This record gives calculated net spin moment per atom, mean nearest-neighbour distance and density for 8 crystals of three elements. The calculations were run in the unnamed plane-wave code with PBEsol. Unlike the other columns, the mean atomic mass came directly from the composition.

```
crystal   structure  net moment per atom (μB)  mean nearest-neighbour distance (Å)  density (g/cm³)  mean atomic mass (u)
MnCrB2         P2/c                       0.2                                 1.94             6.67                 32.14
MnCoB2       Pmc2_1                       0.5                                 1.95             7.20                 33.87
KFe2As2      I4/mmm                       0.3                                 2.51             5.31                 60.13
BaMn2Al2     I4/mmm                       0.0                                 2.74             4.65                 60.23
V3Ga3As8        P-6                       0.1                                 2.39             4.92                 68.67
LiTiTe2       P-3m1                       0.1                                 2.80             5.77                 77.50
TaVSe5         P2/m                       0.1                                 2.43             6.34                 89.54
TbCuAs2      P4/nmm                       1.5                                 2.65             8.62                 93.08
```

- The largest net spin moment per atom in the table belonged to TbCuAs2, at 1.5 μB, and the smallest to BaMn2Al2, at 0.0 μB.
- In most cases, the crystals with the higher density also showed the larger net spin moment per atom.
- The trend did not hold for TaVSe5 compared with KFe2As2. Although TaVSe5 had the higher density (6.34 g/cm³ versus 5.31 g/cm³), its net spin moment per atom (0.1 μB) was smaller than that of KFe2As2 (0.3 μB).